A table of elastic constant C44 and birefringence for crystals of two elements

Here we compare 11 crystals of two elements by their elastic constant C44 and birefringence. Every value comes from a PBEsol calculation in VASP.

```
crystal               C44 (GPa)  birefringence, extraordinary less ordinary index
SiO2 (P4_2/mnm)          241.54                                            0.0455
CO2 (I-42d)              166.86                                           -0.0084
TiO2 (rutile)            119.11                                            0.2541
MgO (zinc blende)         80.79                                            0.0000
Ge3N4 (P6_3/m)            65.63                                            0.0278
Hf3N4 (I-43d)             47.23                                            0.0000
ZnSe (zinc blende)        39.67                                            0.0000
LaBr3 (P6_3/m)            24.65                                            0.1034
PbF2 (fluorite)           22.46                                            0.0000
Na2Te (antifluorite)      12.24                                            0.0000
BaTe (rock salt)          11.01                                            0.0000
```

The highest elastic constant C44 belongs to SiO2 (241.54 GPa) and the lowest to BaTe (11.01 GPa). This set of crystals reveals no clear connection between the birefringence and the elastic constant C44. On average, the elastic constant C44 comes to 152.07 GPa for the 4 crystals that contain oxygen and to 31.84 GPa for the rest.